The net spin moment per atom and formation energy of 14 crystals that contain vanadium, calculated at the PBE+U level with VASP, are listed in the table. Unlike the other quantities, the mean atomic mass is fixed by the chemical formula and requires no calculation.

```
crystal,structure,net moment per atom (μB),formation energy (eV/atom),mean atomic mass (u)
Ba5ZrV4O15,P1,0.16,-3.06,48.87
NaVSi2O6,C2/c,0.00,-2.95,22.61
KV4O8,Cm,0.39,-2.50,28.53
CsBaVF7,Cmcm,0.10,-3.41,45.42
Cs2V2Al2O9,P-1,0.00,-2.77,37.71
Li2LaV2O7,I4/mmm,0.08,-2.76,30.56
Ba3VO5,I4/mcm,0.00,-2.93,60.33
Sr2VCoO6,Cm,0.40,-2.54,38.11
Li6V2MnF18,P1,0.11,-3.07,20.02
Sr3V2O7,I4/mmm,0.00,-2.98,39.73
LaV4Cu3O12,C2/m,0.05,-2.20,36.27
V2MnCd2O8,Cmce,0.39,-2.06,39.20
Ba2VCrO5,Cc,0.00,-2.65,50.84
Li2VZnF7,Imma,0.18,-2.97,23.93
```

For the crystals considered here, net spin moment per atom and mean atomic mass vary largely independently of each other.